## Table of formation energy, minimum direct gap and density for crystals of space group Pmm2 that contain oxygen

This table covers 12 crystals of space group Pmm2 that contain oxygen. Listed are formation energy, minimum direct gap and density, calculated at the PBEsol level with the unnamed code.

<table>
<tr><th>crystal</th><th>formation energy (eV/atom)</th><th>minimum direct gap (eV)</th><th>density (g/cm³)</th></tr>
<tr><td>HfTiPb2O6</td><td>-2.467</td><td>2.352</td><td>9.13</td></tr>
<tr><td>ZrSn2Pb3O9</td><td>-1.805</td><td>2.089</td><td>8.68</td></tr>
<tr><td>SrTaNO2</td><td>-2.437</td><td>0.967</td><td>8.00</td></tr>
<tr><td>Ba2TiSnO6</td><td>-2.763</td><td>2.586</td><td>6.68</td></tr>
<tr><td>W3TeO12</td><td>-1.841</td><td>1.428</td><td>6.58</td></tr>
<tr><td>Ba2LaTaO6</td><td>-3.035</td><td>3.229</td><td>6.47</td></tr>
<tr><td>ZrTiGePbO6</td><td>-2.375</td><td>2.707</td><td>6.38</td></tr>
<tr><td>Ba2ZrTiO6</td><td>-3.293</td><td>2.716</td><td>6.17</td></tr>
<tr><td>Zn3CdO4</td><td>-1.333</td><td>0.198</td><td>6.09</td></tr>
<tr><td>Sr2LaTaO6</td><td>-3.005</td><td>2.644</td><td>5.75</td></tr>
<tr><td>Ca2LaTaO6</td><td>-2.971</td><td>2.588</td><td>4.87</td></tr>
<tr><td>ZrTiGe2O6</td><td>-2.265</td><td>2.089</td><td>4.83</td></tr>
</table>

In most pairs of crystals, the one with the larger minimum direct gap has the lower formation energy. ZrTiGePbO6 and Ba2TiSnO6 do not fit this pattern. Minimum direct gap is larger for ZrTiGePbO6 (2.707 eV against 2.586 eV), while its formation energy is higher (-2.375 eV/atom against -2.763 eV/atom). ZrSn2Pb3O9 and SrTaNO2 also break the tendency. ZrSn2Pb3O9 has the larger minimum direct gap of the two, 2.089 eV against 0.967 eV, but its formation energy of -1.805 eV/atom is higher than the -2.437 eV/atom of SrTaNO2.